Crystals of space group Fm-3m that contain boron: lattice parameters a

For this exercise I calculated the lattice parameters a of 8 crystals of space group Fm-3m that contain boron with MACE-MPA-0, running MACE, and collected the results in the table below. I did not calculate the mean atomic mass. It comes directly from the chemical formula.

```
crystal    mean atomic mass (u)  a (Å)
Co21Pt2B6                  58.4  10.54
Mn2Co21B6                  48.7  10.45
Fe2Co21B6                  48.8  10.44
Co21Ni2B6                  49.0  10.43
LaGdB12                    30.4   8.30
Ba2RuBO6                   48.3   7.80
GdB12                      22.1   7.52
ZrB12                      17.0   7.41
```

Crystals with a larger lattice parameter a mostly have a higher mean atomic mass as well. Among the exceptions I count Mn2Co21B6 and Co21Ni2B6. Here the crystal with the larger lattice parameter a, Mn2Co21B6 (10.45 Å against 10.43 Å), has the lower mean atomic mass (48.7 u against 49.0 u).